The volume per atom and density of 12 crystals that contain yttrium were calculated with VASP at the PBE level and are collected in the table. The mean atomic mass follows from the formula alone and needs no calculation.

```
crystal	volume per atom (Å³)	density (g/cm³)	mean atomic mass (u)
YScSiGeO7 (P1)	13.0	4.0	31.51
Y2Al2SiGe (Amm2)	20.1	4.6	55.42
Y4P2Te3 (P-6m2)	30.6	4.8	88.93
YSc4Al4InN10 (P-1)	10.9	4.8	31.58
YAlGa2N4 (Pm)	13.0	5.0	38.92
La2YAlO6 (P-6m2)	15.4	5.3	48.97
Y3GaO6 (R3)	13.4	5.3	43.24
LuY2ClO4 (P4/mmm)	16.7	5.6	56.53
YSc2In2N5 (Imm2)	12.8	6.2	47.85
Y3In2N5 (R-3m)	14.0	6.7	56.64
YZn4Au (P6/mmm)	17.8	8.5	91.23
YPt (Pnma)	22.3	10.6	141.99
```

On the whole, the volume per atom is larger where the mean atomic mass is higher. Not every pair fits. Y3In2N5 has a mean atomic mass of 56.64 u and Y2Al2SiGe one of 55.42 u, yet the volume per atom of Y3In2N5 (14.0 Å³) is smaller than that of Y2Al2SiGe (20.1 Å³). Y4P2Te3 has the largest volume per atom in the table (30.6 Å³), and YSc4Al4InN10 the smallest volume per atom (10.9 Å³). The 4 crystals that contain nitrogen have a mean volume per atom of 12.7 Å³, against 18.7 Å³ for the rest.

PBE typically overestimates volumes slightly, and the densities are correspondingly a little too low.